The table covers 9 point defects in crystals that contain chromium. Each row gives change in volume per atom and density of states near the Fermi level as calculated with r2SCAN, using VASP 6.6.1.

```
crystal     crystal structure                      defect  change in volume (%)  DOS within 0.4 eV of the Fermi level (states/eV per atom)
Cr3Rh                   Pm-3n  Au-doped, cell of 32 atoms                   1.1                                                       1.32
TiCr3Al2C2               P3m1                    16.7% Nb                   4.2                                                       0.63
Cr                        bcc                    12.5% Ti                   4.6                                                       0.63
TiCrP                   P-62m  Mn-doped, cell of 27 atoms                  -0.4                                                       0.50
ThCr2B6                  Immm                     16.7% F                  11.1                                                       0.36
TiCrB4                 P6/mmm                     6.25% C                  -0.2                                                       0.31
CrB4                     Pnnm                     12.5% S                  23.7                                                       0.29
Ti3CrN4                 Pm-3m                    12.5% Cl                   8.9                                                       0.28
CrCuSe2                   R3m                    14.3% Co                   0.1                                                       0.19
```

CrCuSe2 with 14.3% Co has the lowest density of states near the Fermi level, 0.19 states/eV per atom, and Au-doped Cr3Rh the highest, 1.32 states/eV per atom. The density of states near the Fermi level tells you little about the change in volume per atom here. The two show no clear link in this table.